Distance to the site's neighbours and substitution energy of gallium-doped crystals

Values for distance to the site's neighbours and substitution energy of 11 gallium-doped crystals come from PBEsol calculations run in the unnamed code.

| crystal | crystal structure | defect | mean distance to neighbours (Å) | substitution energy (eV) |
|---|---|---|---|---|
| Ti3Pb2O8 | C2/m | Ga-doped, cell of 26 atoms | 1.8556 | 0.3 |
| FeHO2 | Pmn2_1 | Ga-doped, cell of 32 atoms | 1.9679 | -1.1 |
| SiC | zinc blende | Ga-doped, cell of 54 atoms | 1.9914 | 2.6 |
| ThNi2Ge2 | I4/mmm | Ga-doped, +0.75% biaxial strain in the (001) plane, cell of 25 atoms | 2.4130 | 0.4 |
| SiGe3 | Pmn2_1 | Ga-doped, cell of 32 atoms | 2.4242 | 0.1 |
| AlFeCo2 | Heusler | Ga-doped, cell of 32 atoms | 2.4400 | 0.4 |
| SiGe6Sn | P3m1 | Ga-doped, cell of 32 atoms | 2.4402 | -0.4 |
| SiGe2Pb | P-4m2 | Ga-doped, cell of 32 atoms | 2.4858 | -0.3 |
| HfSn3SeS7 | R3m | Ga-doped, cell of 48 atoms | 2.5095 | 0.7 |
| Mo5Si3 | I4/mcm | Ga-doped, cell of 32 atoms | 2.5889 | 0.8 |
| TaSn2 | I4/mcm | Ga-doped, cell of 24 atoms | 3.3357 | 0.3 |

The distance to the site's neighbours ranges from 1.8556 Å for Ga-doped Ti3Pb2O8 to 3.3357 Å for Ga-doped TaSn2. Sorting by the distance to the site's neighbours does not sort the substitution energy in any clear way. Similar distance to the site's neighbours does not mean similar substitution energy: Ga-doped FeHO2 and Ga-doped SiC have 1.9679 Å and 1.9914 Å, but -1.1 eV and 2.6 eV. Only neutral defects are considered, and their energies assume atoms are exchanged with the pure elements.